Here we collect 8 films that contain sulfur together with their density of states near the Fermi level, surface energy and work function. Every value was calculated with r2SCAN, using GPAW 26.7.0.

| crystal | crystal structure | film | DOS within 0.2 eV of the Fermi level (states/eV per atom) | surface energy (J/m²) | work function (eV) |
|---|---|---|---|---|---|
| Cd2SeS(100) | P4/nmm | 10.0 Å | 0.0 | 0.7 | 4.68 |
| ReMoTe2S2(110) | Imm2 | 15.0 Å | 0.3 | 0.5 | 4.68 |
| NiS(11-20) | R3m | 18.8 Å | 0.4 | 0.7 | 5.42 |
| NiSbS(001) | P2_13 | 11.7 Å | 0.4 | 0.5 | 4.80 |
| YTi2S4I(101) | P4/mmm | 12.4 Å | 0.5 | 0.3 | 4.80 |
| ScS(110) | rock salt | 5.5 Å | 0.6 | 1.1 | 2.73 |
| V3S4(0001) | P6_3/m | 8.0 Å | 0.9 | 1.0 | 4.80 |
| TlNi2S2(101) | I4/mmm | 10.7 Å | 0.9 | 0.4 | 4.79 |

If we sort the crystals by density of states near the Fermi level, their work function follows no clear pattern.